Below are change in volume per atom and distance to the site's neighbours of 11 point defects in crystals that contain tellurium, calculated with PBE+D3(BJ) using VASP.

| crystal | crystal structure | defect | change in volume (%) | mean distance to neighbours (Å) |
|---|---|---|---|---|
| WTeS | C2/m | 25% In | 6.22 | 2.49 |
| BiSb5Te6 | P3m1 | I-doped, cell of 36 atoms | 1.15 | 3.22 |
| TaMoTe2S2 | P3m1 | 12.5% Bi | 0.50 | 2.90 |
| MnBi2Te4 | R-3m | Br-doped, cell of 28 atoms | -0.40 | 2.91 |
| Mo4Te3SeS4 | P3m1 | 8.33% V | -0.63 | 2.38 |
| NbW3Te4Se2S2 | Pm | 25% I | -0.77 | 2.78 |
| TaTeS | P-6m2 | 12.5% N | -1.29 | 2.04 |
| GaInTeSe | R3m | Sb-doped, −2.4% biaxial strain in the (0001) plane, cell of 28 atoms | -1.35 | 2.76 |
| Sb2Te3 | R-3m | 25% Mg | -4.73 | 2.93 |
| Bi4Te3 | R-3m | 16.7% P | -5.15 | 2.94 |
| BiSbTe3 | R-3m | 16.7% P | -7.86 | 2.73 |

No clear trend links distance to the site's neighbours to change in volume per atom in this set. A mean distance to the site's neighbours of 2.52 Å holds for the 5 crystals that contain sulfur, against 2.92 Å for the rest.